### Comparing minimum direct gaps among crystals of three elements

The table below lists the calculated minimum direct gaps of 13 crystals of three elements, obtained with PBEsol in Quantum ESPRESSO. All calculations start from structures that had already been relaxed with PBE. The mean atomic mass in the table requires no calculation, since it follows from the formula.

```
crystal   structure  minimum direct gap (eV)  mean atomic mass (u)
Cd6Te5Se       P31m                      0.4                115.95
RbInTe2      I4/mcm                      1.3                113.87
Cd3Te2Se       Imm2                      0.3                111.90
ZnCdTe2        P3m1                      0.5                108.25
Ag3SI            R3                      0.8                 96.51
CsGeBr3         R3m                      1.4                 89.05
Na2WSe4      spinel                      1.2                 77.96
ZrHf3O8        Immm                      3.7                 62.89
SiSn6O8      P6_3mc                      1.8                 57.89
WMoO6          Amm2                      1.5                 46.97
Na3CuCl4      P-43m                      1.8                 34.29
LiNbO3         R-3c                      2.6                 29.57
Si3GeO8        Cmmm                      3.5                 23.74
```

The minimum direct gap spans from 0.3 eV for Cd3Te2Se up to 3.7 eV for ZrHf3O8. Broadly, crystals with a larger minimum direct gap tend to have a lower mean atomic mass.

Still, there are departures from the trend, such as ZrHf3O8 and Na3CuCl4. Here ZrHf3O8 has the larger minimum direct gap, at 3.7 eV against 1.8 eV, while its mean atomic mass is higher, at 62.89 u against 34.29 u. The 5 crystals that contain oxygen have a mean minimum direct gap of 2.6 eV, compared with 1.0 eV for the rest.